### Calculated formation energy and mean nearest-neighbour distance of crystals that contain mercury

The values in this table are calculated formation energy and mean nearest-neighbour distance for 10 crystals that contain mercury, obtained with r2SCAN as implemented in the unnamed code. No calculation is needed for the mean atomic mass, which follows from the formula.

| crystal | structure | formation energy (eV/atom) | mean atomic mass (u) | mean nearest-neighbour distance (Å) |
|---|---|---|---|---|
| HgGeTeS | P4/mmm | 0.021 | 108.22 | 2.86 |
| Na4ZnHg3As4 | I-42m | −0.315 | 88.23 | 2.81 |
| HgZnTe2 | I-42d | −0.378 | 130.29 | 2.70 |
| ZnHg3Se4 | Cm | −0.381 | 122.88 | 2.56 |
| Cu2HgSnS4 | I-42m | −0.406 | 71.83 | 2.36 |
| Zn2CdHg3Te3S3 | Cm | −0.423 | 110.33 | 2.50 |
| AlAgHg2Se4 | I-42m | −0.493 | 106.49 | 2.50 |
| HgCdSe2 | R3m | −0.506 | 117.74 | 2.66 |
| ZnHgS2 | P6_3mc | −0.573 | 82.52 | 2.39 |
| CaHgSO | P6_3mc | −1.578 | 72.18 | 2.31 |

Across the table, the mean nearest-neighbour distance tends to be larger in crystals whose formation energy is higher. The tendency does not hold for Cu2HgSnS4 and HgCdSe2. Although the formation energy of Cu2HgSnS4, −0.406 eV/atom, is higher than that of HgCdSe2, −0.506 eV/atom, its mean nearest-neighbour distance of 2.36 Å is smaller than the 2.66 Å of HgCdSe2. The largest mean nearest-neighbour distance in the table belongs to HgGeTeS, at 2.86 Å, and the smallest to CaHgSO, at 2.31 Å.